Crystals that contain barium: volume per atom, minimum direct gap and density

The table below lists 10 crystals that contain barium with their volume per atom, minimum direct gap and density, all calculated with PBEsol in Quantum ESPRESSO 7.5.

```
crystal    structure  volume per atom (Å³)  minimum direct gap (eV)  density (g/cm³)
BaSrHf2O6       Imm2                 13.98                    4.037            8.053
BaAg2O2     I4_1/amd                 18.14                    1.836            7.048
BaPb2S3        P-3m1                 27.75                    1.090            6.461
BaSnO3           R-3                 16.10                    3.061            6.272
Ba2ZrTiO6       Amm2                 13.86                    3.075            6.105
BaTiO3          P4mm                 12.75                    2.230            6.074
BaSr4O5         Immm                 17.65                    2.445            5.343
Ba2TiOF6          Cc                 15.20                    3.978            4.942
BaMg2Sb2      I4/mmm                 29.80                    0.470            4.787
BaLiP          P-62m                 24.94                    0.701            3.889
```

BaMg2Sb2 has the largest volume per atom of the table, 29.80 Å³. At the other end is BaTiO3, with 12.75 Å³. Crystals with a larger minimum direct gap mostly have a smaller volume per atom, although this is a tendency rather than a strict rule. Compare Ba2TiOF6 with BaTiO3. Although the minimum direct gap of Ba2TiOF6 (3.978 eV) is larger than that of BaTiO3 (2.230 eV), the volume per atom of Ba2TiOF6 (15.20 Å³) is larger than that of BaTiO3 (12.75 Å³).